**Crystals of space group P3m1: band gap, shear modulus, minimum optical phonon frequency and lattice parameter a**

The table lists band gap, shear modulus, minimum optical phonon frequency and lattice parameter a for 6 crystals of space group P3m1, calculated with HSE06 in the unnamed code.

| crystal | band gap (eV) | shear modulus (GPa) | min. optical phonon at Γ (cm⁻¹) | a (Å) |
|---|---|---|---|---|
| HfMoSi2C4 | 0.0 | 35.6 | 64.84 | 3.21 |
| HfTa2SiC4 | 0.0 | 68.1 | 65.14 | 3.35 |
| ZrTa2SiC4 | 0.0 | 61.5 | 65.79 | 3.36 |
| ZrCuN2 | 0.0 | 42.9 | 80.14 | 3.27 |
| VMoSi2C4 | 0.0 | 72.9 | 94.84 | 3.08 |
| AlWN2 | 0.0 | 112.8 | 177.13 | 2.96 |

The shear modulus is mostly higher where the minimum optical phonon frequency is higher. Against this tendency, the minimum optical phonon frequency of ZrCuN2 exceeds that of HfTa2SiC4 (80.14 cm⁻¹ against 65.14 cm⁻¹), while its shear modulus is lower: 42.9 GPa against 68.1 GPa.

Of all entries, AlWN2 has the highest shear modulus (112.8 GPa) and HfMoSi2C4 the lowest (35.6 GPa). Minimum optical phonon frequency barely separates HfMoSi2C4 from HfTa2SiC4 (64.84 cm⁻¹, 65.14 cm⁻¹). Shear modulus does: 35.6 GPa against 68.1 GPa.